The table holds 12 point defects in crystals that contain nitrogen. It lists their change in volume per atom, density of states near the Fermi level and distance to the site's neighbours. The unnamed code was used to compute these with r2SCAN.

```
crystal     crystal structure                      defect  change in volume (%)  DOS within 0.4 eV of the Fermi level (states/eV per atom)  mean distance to neighbours (Å)
WMo7N8                  P-6m2                     3.12% B                 0.358                                                       0.36                            2.179
YSc4N5                 I4/mmm  Zr-doped, cell of 50 atoms                −1.149                                                       0.07                            2.238
Y2Sc3N5                  R-3m                     2.86% O                −0.181                                                       0.05                            2.343
MoN                    P6_3mc  Cl-doped, cell of 32 atoms                 3.007                                                       0.38                            2.419
GaIn3As2N2              P-4m2                    12.5% Sn                 1.905                                                       0.19                            2.566
Nb2CN                      Pm                       25% B                 1.026                                                       0.33                            2.269
Zr3HfNb2N6              P-6m2                    16.7% Sn                 3.849                                                       0.32                            2.797
HfTi4N5                  R-3m  Ta-doped, cell of 40 atoms                −0.539                                                       0.41                            2.195
HfTi3N4                  Cmmm  Zr-doped, cell of 32 atoms                 1.675                                                       0.40                            2.225
Ti2N                 I4_1/amd                     12.5% V                −1.938                                                       0.51                            1.998
HfN                 rock salt   B-doped, cell of 32 atoms                 1.190                                                       0.28                            2.259
LaNiBN                 P4/nmm                       25% S                 6.473                                                       0.41                            1.952
```

Crystals with a larger distance to the site's neighbours mostly have a lower density of states near the Fermi level. This is a tendency, not a strict rule. An exception: Cl-doped MoN has a distance to the site's neighbours of 2.419 Å, above the 2.238 Å of Zr-doped YSc4N5. Its density of states near the Fermi level, 0.38 states/eV per atom, is higher than the 0.07 states/eV per atom of Zr-doped YSc4N5. Compare also Zr3HfNb2N6 with 16.7% Sn with Y2Sc3N5 with 2.86% O. The distance to the site's neighbours is larger for Zr3HfNb2N6 with 16.7% Sn, at 2.797 Å against 2.343 Å. The density of states near the Fermi level does not follow. For Zr3HfNb2N6 with 16.7% Sn it is 0.32 states/eV per atom, and for Y2Sc3N5 with 2.86% O it is 0.05 states/eV per atom, so it is higher for Zr3HfNb2N6 with 16.7% Sn. The distance to the site's neighbours hardly differs between Zr-doped YSc4N5 and Zr-doped HfTi3N4. It is 2.238 Å and 2.225 Å. The density of states near the Fermi level is clearly different, at 0.07 states/eV per atom and 0.40 states/eV per atom. Zr3HfNb2N6 with 16.7% Sn has the largest distance to the site's neighbours in the table, at 2.797 Å. LaNiBN with 25% S has the smallest, at 1.952 Å.